Computed values of effective hole mass, band gap and effective electron mass for crystals that contain nitrogen

For 6 crystals that contain nitrogen, the effective hole mass, band gap and effective electron mass were computed at the PBEsol level with Elk. The results are collected in the table. Structural relaxation was carried out in advance with r2SCAN. Band gaps calculated with PBEsol are usually smaller than measured ones.

| crystal | hole mass (mₑ) | band gap (eV) | electron mass (mₑ) |
|---|---|---|---|
| AlN (zinc blende) | 0.7 | 3.2 | 0.37 |
| GaAlN2 (P-4m2) | 0.5 | 2.8 | 0.25 |
| CaMg2N2 (P-3m1) | 0.5 | 2.1 | 0.22 |
| SrMg2N2 (P-3m1) | 0.5 | 1.8 | 0.19 |
| GaN (zinc blende) | 0.4 | 1.7 | 0.16 |
| YInN2 (P3m1) | 0.4 | 1.2 | 0.18 |

The effective electron mass ranges from 0.16 mₑ for GaN to 0.37 mₑ for AlN. Crystals with a larger effective electron mass tend to have a larger band gap as well. An exception is formed by YInN2 and GaN: the effective electron mass of YInN2 (0.18 mₑ) is larger than that of GaN (0.16 mₑ), yet its band gap (1.2 eV) is smaller than that of GaN (1.7 eV).